## Computed lattice parameter b and lattice parameter c for crystals of space group P2/m that contain gold

The table gives the lattice parameter b and lattice parameter c of 6 crystals of space group P2/m that contain gold, all of which I computed at the LDA level using VASP.

| crystal | b (Å) | c (Å) |
|---|---|---|
| Zn2Co4AgAu | 2.6427 | 8.617 |
| Fe3Ni3Au2 | 2.6822 | 8.484 |
| Ni2Cu3Au3 | 2.7235 | 8.847 |
| Fe3Ni2Au3 | 2.7276 | 8.699 |
| Fe3NiAu4 | 2.7952 | 8.925 |
| Fe3Au5 | 2.8250 | 9.087 |

At the upper end of the lattice parameter c values lies Fe3Au5 with 9.087 Å. At the lower end lies Fe3Ni3Au2 with 8.484 Å. As a rule, though not without exceptions, the crystals with a larger lattice parameter c are also those whose lattice parameter b is larger. An exception: Zn2Co4AgAu has a larger lattice parameter c than Fe3Ni3Au2 (8.617 Å against 8.484 Å), yet its lattice parameter b of 2.6427 Å is smaller than the 2.6822 Å of Fe3Ni3Au2.